For 13 crystals that contain oxygen, the table gives the band gaps as we calculate them with LDA, using CP2K. The crystal structures come from an earlier relaxation with r2SCAN. The mean atomic mass does not come from the calculations: it follows from the formula.

```
crystal              mean atomic mass (u)  band gap (eV)
CdHgO2 (P4/nmm)                     86.25           0.00
ZrSnPb2O6 (R3m)                     72.03           2.81
InCuO (C2/c)                        64.79           0.00
Sb2O5 (P2_1/c)                      46.22           0.32
La3Ti2AlO9 (P4/mmm)                 45.56           0.00
MgZn4S4O (Imm2)                     43.01           1.34
AlInO3 (R3m)                        37.96           2.10
Ga2O3 (Ia-3)                        37.49           2.40
CaMoO4 (I4_1/a)                     33.34           3.32
TiO (P-62m)                         31.93           0.00
VO2 (P4_2/mnm)                      27.65           0.00
TiO2 (Pbcn)                         26.62           2.49
MgTi2O4 (spinel)                    26.29           0.00
```

Sorting by band gap leaves the mean atomic mass without a clear pattern. These calculations leave open whether every crystal here can be made. Some of them exist only on paper.